Ran 14 films with (10-10) faces in VASP with HSEsol. The table lists the resulting ionisation energy, minimum direct gap and electron affinity. Before these runs, all structures were relaxed with PBE.

| crystal | crystal structure | film | ionisation energy (eV) | minimum direct gap (eV) | electron affinity (eV) |
|---|---|---|---|---|---|
| SiC(10-10) | wurtzite | 5.4 Å, H-capped | 5.730 | 4.490 | 1.34 |
| AlN(10-10) | wurtzite | 8.1 Å | 6.520 | 3.764 | 2.84 |
| CaMgS2(10-10) | R-3m | 4.5 Å | 5.696 | 3.120 | 2.58 |
| ZnS(10-10) | P6_3mc | 16.7 Å | 6.543 | 2.856 | 3.69 |
| Zn3Se2S(10-10) | P6_3mc | 10.3 Å | 6.394 | 2.706 | 3.69 |
| CuCl(10-10) | wurtzite | 13.2 Å | 6.687 | 2.633 | 4.05 |
| MgTe(10-10) | NiAs type | 7.3 Å | 6.168 | 2.559 | 3.98 |
| ZnTe(10-10) | wurtzite | 11.3 Å | 5.796 | 2.368 | 3.43 |
| Zn2SeS(10-10) | P6_3mc | 10.3 Å | 6.274 | 2.337 | 3.94 |
| BP(10-10) | wurtzite | 11.1 Å | 5.491 | 2.269 | 4.23 |
| Sc2GaN3(10-10) | P-3m1 | 10.9 Å | 4.991 | 2.181 | 3.04 |
| Sc2AlN3(10-10) | P-3m1 | 13.4 Å | 4.547 | 1.842 | 2.74 |
| Sn2PbS3(10-10) | P-3m1 | 14.5 Å | 5.200 | 1.171 | 4.03 |
| YAl2N3(10-10) | P-3m1 | 13.4 Å | 2.853 | 1.145 | 1.71 |

CuCl(10-10) has the highest ionisation energy in the table, 6.687 eV. YAl2N3(10-10) has the lowest, 2.853 eV. Where the ionisation energy is higher, the minimum direct gap is mostly larger as well. One case that does not fit: CuCl(10-10) against SiC(10-10). The ionisation energy of CuCl(10-10) is higher (6.687 eV against 5.730 eV). Its minimum direct gap is smaller (2.633 eV against 4.490 eV).